The table we put together listed the density and Fermi velocity of 9 crystals that contain nitrogen, all calculated with PBE in SIESTA 5.4.2.

\begin{tabular}{lrr}
\hline
crystal & density (g/cm³) & mean Fermi velocity (×10⁵ m/s) \\
\hline
WN (C2/m) & 14.654 & 5.686 \\
TaN (wurtzite) & 12.319 & 2.958 \\
TaRuCN (P4/mmm) & 12.097 & 3.889 \\
HfTaN2 (R3m) & 11.387 & 5.036 \\
HfNbN2 (P-6m2) & 11.004 & 4.562 \\
Mo2N (CdI2 type) & 9.267 & 4.275 \\
Ni2HN (P-4m2) & 6.517 & 1.805 \\
In2AsN (R3m) & 5.787 & 3.391 \\
Ti2CN (R-3m) & 5.087 & 5.895 \\
\hline
\end{tabular}

The highest density in the table belonged to WN (14.654 g/cm³), and the lowest density belonged to Ti2CN (5.087 g/cm³). We looked for a link between Fermi velocity and density and, for these crystals, did not find a clear one. We grouped together the 3 crystals that contain tantalum. Their density averaged 11.934 g/cm³, while the other crystals averaged 8.719 g/cm³.

With PBE, volumes tend to come out a little larger than measured, which makes densities a little too low.